### Computed lattice parameter c, formation energy and mean nearest-neighbour distance for crystals of space group P422 that contain sulfur

Using VASP at the PBE level, I obtained the lattice parameter c, formation energy and mean nearest-neighbour distance of 7 crystals of space group P422 that contain sulfur, as listed below.

```
crystal    c (Å)  formation energy (eV/atom)  mean nearest-neighbour distance (Å)
CaAl4PbS8   5.95                     -1.1740                                2.388
TaNbS8      6.20                     -0.5410                                2.273
ZrWS8       6.29                     -0.5098                                2.257
HfWS8       6.26                     -0.4962                                2.265
TaVS8       6.10                     -0.4578                                2.258
TaSnS8      7.20                     -0.2608                                2.233
TaSbS8      7.05                     -0.2242                                2.245
```

The lattice parameter c ranges from 5.95 Å for CaAl4PbS8 up to 7.20 Å for TaSnS8. The lattice parameter c and the mean nearest-neighbour distance tend to move in opposite directions: where the lattice parameter c is larger, the mean nearest-neighbour distance is mostly smaller. One counterexample is TaNbS8 compared with TaVS8. Its lattice parameter c is larger (6.20 Å versus 6.10 Å), while its mean nearest-neighbour distance is larger (2.273 Å versus 2.258 Å).